**Point defects in crystals that contain zinc compared by maximum atomic spin moment and maximum gap near the Fermi level**

Each row of the table is one of 10 point defects in crystals that contain zinc, and the columns give the maximum atomic spin moment and maximum gap near the Fermi level. These values were obtained by calculation with r2SCAN+rVV10 in the unnamed plane-wave code.

| crystal | crystal structure | defect | max. spin moment of an atom (μB) | max. gap near the Fermi level (eV) |
|---|---|---|---|---|
| Mg2ZnSe2S | Cmc2_1 | Cu-doped, cell of 48 atoms | 0.43 | 2.59 |
| ZnS | zinc blende | 6.25% Co | 2.40 | 1.89 |
| Ba3Nb2ZnO9 | P-3m1 | Nb vacancy, cell of 29 atoms | 0.87 | 1.60 |
| ZnTe | zinc blende | Cr-doped, cell of 32 atoms | 3.82 | 1.25 |
| ZnAlGaO4 | Imma | Sb-doped, cell of 28 atoms | 0.10 | 1.11 |
| MgZn3Cd2O6 | Cm | Cd vacancy (site 2 of 2), cell of 35 atoms | 0.33 | 1.07 |
| Y2ZnNiO6 | R-3 | Al-doped, cell of 40 atoms | 0.37 | 0.94 |
| ZnAg2I4 | Pmn2_1 | Bi-doped, cell of 28 atoms | 0.42 | 0.88 |
| ZnO | zinc blende | Ag-doped, cell of 32 atoms | 0.24 | 0.78 |
| InGaZnO4 | R3m | Hg-doped, cell of 28 atoms | 0.24 | 0.65 |

Of all the crystals listed, Cu-doped Mg2ZnSe2S has the largest maximum gap near the Fermi level and Hg-doped InGaZnO4 the smallest maximum gap near the Fermi level, with 2.59 eV and 0.65 eV. A crystal with a larger maximum gap near the Fermi level will, more often than not, also have a larger maximum atomic spin moment. The trend breaks for Cu-doped Mg2ZnSe2S and Cr-doped ZnTe: Cu-doped Mg2ZnSe2S has a larger maximum gap near the Fermi level (2.59 eV, against 1.25 eV for Cr-doped ZnTe), but the maximum atomic spin moment of Cu-doped Mg2ZnSe2S is smaller, at 0.43 μB against 3.82 μB. The 6 crystals that contain oxygen have a mean maximum gap near the Fermi level of 1.03 eV. For the others the mean is 1.65 eV.